## Notes on crystals of three elements: volume per atom and effective hole mass

Each row is one of 6 crystals of three elements. The columns hold the volume per atom and effective hole mass. We calculated them in VASP 6.6.1 with PBE.

| crystal | volume per atom (Å³) | hole mass (mₑ) |
|---|---|---|
| Al2SiO5 (P-1) | 9.5 | 2.551 |
| Zr3HfSe8 (P-4m2) | 24.2 | 0.268 |
| BiAsO4 (I4_1/a) | 13.2 | 1.051 |
| La4N2O3 (Pnnm) | 17.7 | 1.785 |
| SrIn2S4 (Cccm) | 26.9 | 0.904 |
| SrSc2Si2 (P4mm) | 31.8 | 0.836 |

In most cases a larger volume per atom goes with a smaller effective hole mass. Take La4N2O3 and BiAsO4. The volume per atom of La4N2O3 is larger, 17.7 Å³ against 13.2 Å³. But its effective hole mass is larger, 1.785 mₑ against 1.051 mₑ. The 3 crystals that contain oxygen have a mean volume per atom of 13.5 Å³. For the others the mean is 27.6 Å³.